The table summarizes MACE-MPA-0 results from MACE for the lattice parameter b, formation energy and lattice parameter a of 14 crystals of space group P1 that contain nitrogen.

```json
[
  {"crystal": "SiGeN2O", "b (Å)": 7.37, "formation energy (eV/atom)": -1.18, "a (Å)": 5.7036},
  {"crystal": "ZrHf2Sn3N8", "b (Å)": 6.62, "formation energy (eV/atom)": -0.58, "a (Å)": 6.5978},
  {"crystal": "ZrHfCN", "b (Å)": 6.38, "formation energy (eV/atom)": -1.32, "a (Å)": 6.3763},
  {"crystal": "SiGe3Sn4N8", "b (Å)": 6.35, "formation energy (eV/atom)": -0.09, "a (Å)": 5.4482},
  {"crystal": "ZrHf2Ge3N8", "b (Å)": 5.92, "formation energy (eV/atom)": -0.65, "a (Å)": 5.8851},
  {"crystal": "ZrHf2Si3N8", "b (Å)": 5.76, "formation energy (eV/atom)": -1.14, "a (Å)": 5.7408},
  {"crystal": "Mg4SiGe2SnN8", "b (Å)": 5.65, "formation energy (eV/atom)": -0.72, "a (Å)": 5.2484},
  {"crystal": "Li4Ge3SnN4O4", "b (Å)": 5.59, "formation energy (eV/atom)": -1.19, "a (Å)": 5.1447},
  {"crystal": "Al3Ga2InN6", "b (Å)": 5.58, "formation energy (eV/atom)": -0.89, "a (Å)": 5.2322},
  {"crystal": "Zn4SiGe2SnN8", "b (Å)": 5.57, "formation energy (eV/atom)": -0.33, "a (Å)": 5.2763},
  {"crystal": "ZrSi2GeN4O2", "b (Å)": 5.55, "formation energy (eV/atom)": -1.42, "a (Å)": 5.2338},
  {"crystal": "HfSi2GeN4O2", "b (Å)": 5.55, "formation energy (eV/atom)": -1.51, "a (Å)": 5.1764},
  {"crystal": "SiGe3N4O2", "b (Å)": 5.47, "formation energy (eV/atom)": -0.91, "a (Å)": 5.1053},
  {"crystal": "Ta4Nb2C2N", "b (Å)": 5.40, "formation energy (eV/atom)": -0.66, "a (Å)": 4.9439}
]
```

Among these crystals, ZrHf2Sn3N8 has the largest lattice parameter a at 6.5978 Å, while Ta4Nb2C2N has the smallest at 4.9439 Å. Broadly, crystals with a larger lattice parameter b also tend to have a larger lattice parameter a. Still, there are departures from the trend, such as Li4Ge3SnN4O4 and ZrSi2GeN4O2. Here Li4Ge3SnN4O4 has the larger lattice parameter b, at 5.59 Å against 5.55 Å, while its lattice parameter a is smaller, at 5.1447 Å against 5.2338 Å.

These calculations cannot show whether all of the crystals here can be made, and a few of them exist only on paper so far.